Comparing minimum direct gaps across crystals of space group P-4m2

For 12 crystals of space group P-4m2, we worked out the minimum direct gaps. The method was PBE, and the program was Quantum ESPRESSO. The table shows the values. The relaxation of the structures was done beforehand, with PBEsol. We did not calculate the mean atomic mass. It comes directly from the formula of each crystal.

| crystal | mean atomic mass (u) | minimum direct gap (eV) |
|---|---|---|
| ZrHfO4 | 55.62 | 4.41 |
| NbAlO4 | 30.65 | 2.28 |
| LuNbO4 | 55.31 | 2.18 |
| HfSnO4 | 60.20 | 2.13 |
| SiSnC2 | 42.70 | 2.07 |
| Bi2SCl2O | 89.49 | 1.59 |
| Bi2SeCl2O | 97.31 | 1.44 |
| GaAlAs2 | 61.64 | 1.07 |
| Bi2TeCl2O | 105.41 | 0.86 |
| Cd2SeS | 83.96 | 0.81 |
| Al2SbAs | 62.66 | 0.71 |
| Ga3InAs4 | 77.96 | 0.15 |

The largest minimum direct gap belongs to ZrHfO4, with 4.41 eV. The smallest minimum direct gap belongs to Ga3InAs4, with 0.15 eV. The mean atomic mass and the minimum direct gap tend to move in opposite directions. A crystal with a higher mean atomic mass usually has a smaller minimum direct gap. Bi2SeCl2O does not fit the trend when compared with Al2SbAs. It has the higher mean atomic mass of the two (97.31 u and 62.66 u). However, its minimum direct gap is larger (1.44 eV and 0.71 eV).